This section collects elastic constant C44 and entropy at 298 K for 17 crystals with the rock-salt structure. The values are results of PBEsol calculations carried out with VASP 6.6.1.

```json
[
  {"crystal": "KBr", "C44 (GPa)": 5.0, "entropy at 298 K (J/(K·mol of atoms))": 48.13},
  {"crystal": "CsF", "C44 (GPa)": 7.7, "entropy at 298 K (J/(K·mol of atoms))": 46.28},
  {"crystal": "BaO", "C44 (GPa)": 34.2, "entropy at 298 K (J/(K·mol of atoms))": 36.61},
  {"crystal": "GaN", "C44 (GPa)": 215.6, "entropy at 298 K (J/(K·mol of atoms))": 20.27},
  {"crystal": "RbCl", "C44 (GPa)": 5.1, "entropy at 298 K (J/(K·mol of atoms))": 47.53},
  {"crystal": "MgS", "C44 (GPa)": 54.3, "entropy at 298 K (J/(K·mol of atoms))": 25.15},
  {"crystal": "SrSe", "C44 (GPa)": 21.3, "entropy at 298 K (J/(K·mol of atoms))": 40.59},
  {"crystal": "LaP", "C44 (GPa)": 32.4, "entropy at 298 K (J/(K·mol of atoms))": 33.24},
  {"crystal": "TlI", "C44 (GPa)": 2.9, "entropy at 298 K (J/(K·mol of atoms))": 63.65},
  {"crystal": "MgO", "C44 (GPa)": 146.0, "entropy at 298 K (J/(K·mol of atoms))": 13.74},
  {"crystal": "NaCl", "C44 (GPa)": 12.0, "entropy at 298 K (J/(K·mol of atoms))": 35.70},
  {"crystal": "KI", "C44 (GPa)": 3.5, "entropy at 298 K (J/(K·mol of atoms))": 53.43},
  {"crystal": "KCl", "C44 (GPa)": 6.4, "entropy at 298 K (J/(K·mol of atoms))": 41.41},
  {"crystal": "NiH", "C44 (GPa)": 83.5, "entropy at 298 K (J/(K·mol of atoms))": 16.57},
  {"crystal": "GaP", "C44 (GPa)": 19.1, "entropy at 298 K (J/(K·mol of atoms))": 35.14},
  {"crystal": "CaTe", "C44 (GPa)": 18.5, "entropy at 298 K (J/(K·mol of atoms))": 40.49},
  {"crystal": "LiI", "C44 (GPa)": 15.2, "entropy at 298 K (J/(K·mol of atoms))": 41.49}
]
```

The elastic constant C44 ranges from 2.9 GPa for TlI to 215.6 GPa for GaN. When the crystals are compared pairwise, the one with the higher entropy at 298 K mostly has the lower elastic constant C44. An exception is found in SrSe and NaCl. The entropy at 298 K is 40.59 J/(K·mol of atoms) for SrSe and 35.70 J/(K·mol of atoms) for NaCl, so SrSe has the higher entropy at 298 K, while its elastic constant C44, 21.3 GPa, is higher than that of NaCl, 12.0 GPa. For KCl 6.4 GPa, KBr 5.0 GPa, KI 3.5 GPa, where a single element is exchanged for heavier members of its group, each step lowers the elastic constant C44.